Here we look at 17 crystals that contain aluminium. For each one, the table gives the minimum direct gap and effective hole mass, calculated with WC using FLEUR MaX-R8.1. The crystal structures themselves come from an earlier relaxation with PBEsol, a separate method.

\begin{tabular}{lrrr}
\hline
crystal & structure & minimum direct gap (eV) & hole mass (mₑ) \\
\hline
ScAlO3 & R3c & 4.83 & 1.1 \\
AlN & wurtzite & 4.11 & 0.7 \\
AlP & zinc blende & 3.14 & 0.3 \\
GaAlN2 & P-4m2 & 2.78 & 0.5 \\
Sc2AlN3 & I-4m2 & 2.35 & 4.3 \\
GaAlN2 & C2/m & 2.31 & 0.6 \\
AlInO3 & Imma & 1.93 & 1.7 \\
Al2InP3 & P3m1 & 1.82 & 0.3 \\
AlGaInP3 & Imm2 & 1.40 & 0.2 \\
AlGa2AsP2 & I-4m2 & 1.32 & 0.2 \\
Al3InAs2P2 & Pmm2 & 1.26 & 0.2 \\
AlGa2As2P & I-4m2 & 1.22 & 0.2 \\
AlGaInP3 & P3m1 & 1.03 & 0.2 \\
ZnAl2SnN4 & Pm & 0.78 & 0.5 \\
AlGa4As5 & I-4 & 0.59 & 0.1 \\
YScAl2N4 & P4/mmm & 0.39 & 0.3 \\
Al3Sb2As & P3m1 & 0.38 & 0.2 \\
\hline
\end{tabular}

There is a tendency here: a larger effective hole mass usually goes along with a larger minimum direct gap. ZnAl2SnN4 and AlGaInP3 (Imm2) go against this. With 0.5 mₑ, ZnAl2SnN4 has the larger effective hole mass (for AlGaInP3 (Imm2) it is 0.2 mₑ), but the minimum direct gap of ZnAl2SnN4, 0.78 eV, is smaller than that of AlGaInP3 (Imm2), 1.40 eV. The largest minimum direct gap belongs to ScAlO3 (4.83 eV), and the smallest to Al3Sb2As (0.38 eV).